## Crystals that contain cadmium, Young's modulus and bulk modulus

This entry lists 14 crystals that contain cadmium together with their Young's modulus and bulk modulus, which I obtained from r2SCAN+D3(BJ) calculations in VASP 6.6.1.

```
crystal             Young's modulus (GPa)  bulk modulus (GPa)
CdTe (wurtzite)                      36.5                42.1
Cd4Te3Se (Pmm2)                      38.2                45.4
CdSe (wurtzite)                      39.8                53.9
Cd2TeS (P-4m2)                       39.8                51.0
CdAsSe3 (R-3)                        40.0                28.1
Cd2AsPSe6 (R3)                       40.3                27.8
CdSe (P6_3/mmc)                      40.4                57.2
CdSe (zinc blende)                   40.6                54.4
CdPSe3 (R-3)                         41.2                28.2
Cd2SeS (P-4m2)                       43.0                59.0
CdSnAs2 (P-4m2)                      65.5                58.8
CdSnAs2 (I-42d)                      67.2                58.4
CdSnAs2 (R-3m)                       84.1                76.1
CdSe (rock salt)                     92.1                74.5
```

CdSnAs2 (R-3m) has the highest bulk modulus in the table, 76.1 GPa, and Cd2AsPSe6 the lowest, 27.8 GPa. Crystals with a higher Young's modulus mostly have a higher bulk modulus as well, though not without exceptions. Cd2AsPSe6 does not fit this: its Young's modulus is higher than that of Cd4Te3Se (40.3 GPa against 38.2 GPa), yet its bulk modulus is lower (27.8 GPa against 45.4 GPa). Averaged over the 3 crystals that contain tin, the bulk modulus is 64.4 GPa. For the rest it is 47.4 GPa. I note that CdSe (wurtzite) and CdAsSe3 share nearly the same Young's modulus (39.8 GPa, 40.0 GPa) but differ clearly in bulk modulus (53.9 GPa, 28.1 GPa).